Table of change in volume per atom and distance to the site's neighbours for point defects in crystals that contain germanium

This table gives change in volume per atom and distance to the site's neighbours for 13 point defects in crystals that contain germanium. None of these values are measured. They come from PET-MAD-S 1.6+D3(BJ) calculations carried out in UPET 0.3.1.

| crystal | crystal structure | defect | change in volume (%) | mean distance to neighbours (Å) |
|---|---|---|---|---|
| GeSn4C3 | P-43m | N-doped, cell of 32 atoms | -4.384 | 2.21 |
| Cu2HgGeS4 | I-42m | Zn-doped, cell of 32 atoms | -1.674 | 2.38 |
| CdCu2GeS4 | Pmn2_1 | Ga-doped, cell of 32 atoms | -1.423 | 2.33 |
| Si3Ge6SnPb2 | P31m | In-doped, cell of 36 atoms | -0.776 | 2.57 |
| ZnGeAs2 | I-42d | 12.5% Cu | -0.754 | 2.35 |
| Si3GeC2 | C2 | 16.7% As | -0.265 | 2.32 |
| Ge3N4 | P6_3/m | 3.12% O | 0.121 | 1.91 |
| SiGe2 | F222 | 12.5% As, −1% biaxial strain in the (110) plane | 0.303 | 2.43 |
| Si3Ge3N8 | Pm | 12.5% O | 0.517 | 1.85 |
| SiGe5N8 | Pm | 12.5% O | 0.631 | 1.87 |
| Co4Si3Ge | R3 | 25% Ni | 1.026 | 2.53 |
| InCuGeS4 | I-4 | Pb-doped, cell of 35 atoms | 2.042 | 2.75 |
| ZrGeO4 | Pmn2_1 | Bi-doped, cell of 24 atoms | 2.211 | 2.17 |

In this table there is no clear relation between the distance to the site's neighbours and the change in volume per atom. Bi-doped ZrGeO4 has the largest change in volume per atom in the table (2.211 %), and N-doped GeSn4C3 the smallest (-4.384 %).